# Values of elastic constant C11 and elastic constant C44 in crystals with the rock-salt structure

For 15 crystals with the rock-salt structure I have put together the elastic constant C11 and elastic constant C44 below. None of these numbers are measured. They come from MACE-MPA-0 calculations run in MACE.

<table>
<tr><th>crystal</th><th>C11 (GPa)</th><th>C44 (GPa)</th></tr>
<tr><td>PbSe</td><td>97</td><td>14.36</td></tr>
<tr><td>SnSe</td><td>109</td><td>10.43</td></tr>
<tr><td>LaAs</td><td>145</td><td>33.03</td></tr>
<tr><td>LaP</td><td>150</td><td>39.80</td></tr>
<tr><td>CuO</td><td>171</td><td>48.45</td></tr>
<tr><td>PrP</td><td>177</td><td>44.26</td></tr>
<tr><td>LaN</td><td>194</td><td>68.64</td></tr>
<tr><td>GeC</td><td>260</td><td>124.97</td></tr>
<tr><td>ScC</td><td>264</td><td>33.85</td></tr>
<tr><td>ThS</td><td>265</td><td>21.16</td></tr>
<tr><td>TiP</td><td>308</td><td>63.72</td></tr>
<tr><td>TaSi</td><td>440</td><td>52.49</td></tr>
<tr><td>ZrN</td><td>483</td><td>102.56</td></tr>
<tr><td>VN</td><td>497</td><td>66.57</td></tr>
<tr><td>NbC</td><td>664</td><td>140.57</td></tr>
</table>

Of the crystals in the table, NbC has the highest elastic constant C11 (664 GPa) and PbSe the lowest elastic constant C11 (97 GPa). As a rough guide, the crystals whose elastic constant C11 is higher are mostly also the ones whose elastic constant C44 is higher.

The tendency does not hold for ThS and CuO. Although ThS has a higher elastic constant C11 (265 GPa against 171 GPa), its elastic constant C44 (21.16 GPa) is lower than that of CuO (48.45 GPa). With an elastic constant C11 of 260 GPa, GeC is very close to ThS at 265 GPa. Even so, the elastic constant C44 of GeC is 124.97 GPa, clearly apart from the 21.16 GPa of ThS. The 3 crystals that contain lanthanum have a mean elastic constant C11 of 163 GPa, the others one of 311 GPa. Look at LaN 194 GPa, LaP 150 GPa, LaAs 145 GPa, where just one element goes down the periodic table within its group. The elastic constant C11 decreases throughout.